The table below lists the effective electron mass, median optical transition energy and effective hole mass of 8 crystals that contain phosphorus. All values were calculated with PBEsol in GPAW 26.7.0.

```
crystal             electron mass (mₑ)  median optical transition energy (eV)  hole mass (mₑ)
ZnSnP2 (I-42d)                    0.07                                   3.73             0.1
MgPbP2 (I-42d)                    0.06                                   2.67             0.2
MgGeP2 (I-42d)                    0.35                                   4.06             0.3
BP (zinc blende)                  0.31                                   5.89             0.3
MgSiP2 (I-42d)                    0.35                                   4.37             0.3
Al3B3SbP2N3 (P31m)                0.28                                   5.17             0.5
Si2PN3 (P2_1)                     0.53                                   5.90             0.8
Sc2In2P3F3 (C2)                   0.21                                   2.95             1.2
```

The lowest median optical transition energy in this set, 2.67 eV, belongs to MgPbP2, and the highest median optical transition energy, 5.90 eV, belongs to Si2PN3. When the crystals are compared in pairs, the one with the higher median optical transition energy usually also has the larger effective electron mass. Not all crystals follow the trend, as Al3B3SbP2N3 and MgGeP2 show. The median optical transition energy is higher for Al3B3SbP2N3 (5.17 eV versus 4.06 eV), but the effective electron mass of Al3B3SbP2N3, 0.28 mₑ, is smaller than that of MgGeP2, 0.35 mₑ.